Crystals of space group C2/m: shear modulus, volume per atom, maximum zone-centre phonon frequency without LO shift and minimum optical phonon frequency

The table below lists the shear modulus, volume per atom, maximum zone-centre phonon frequency without LO shift and minimum optical phonon frequency of 7 crystals of space group C2/m, and every value in it was calculated with MACE-MPA-0 in MACE 0.3.16.

```
crystal    shear modulus (GPa)  volume per atom (Å³)  max. phonon at Γ, no LO shift (cm⁻¹)  min. optical phonon at Γ (cm⁻¹)
Ti2Nb5                      20                17.955                                 173.2                            62.80
CuAu7                       22                17.453                                 152.2                            42.55
Pb5Se3S2                    22                29.040                                 190.3                            18.04
Ta2W3                      108                16.877                                 178.4                           119.18
Zr5VN6                     122                11.797                                 511.4                            83.93
Al6GaInN8                  155                 9.257                                 756.1                           119.31
Ta2Nb3C5                   195                11.342                                 649.3                           106.13
```

The volume per atom and the shear modulus generally move in opposite directions here: where the volume per atom is larger, the shear modulus is usually lower. An exception can be found in Pb5Se3S2 and Ti2Nb5. With 29.040 Å³, Pb5Se3S2 has a larger volume per atom than Ti2Nb5 with 17.955 Å³, yet its shear modulus (22 GPa) is higher than the shear modulus of Ti2Nb5 (20 GPa). If we sort the table by shear modulus, Ta2Nb3C5 comes out on top with 195 GPa, and Ti2Nb5 sits at the bottom with 20 GPa.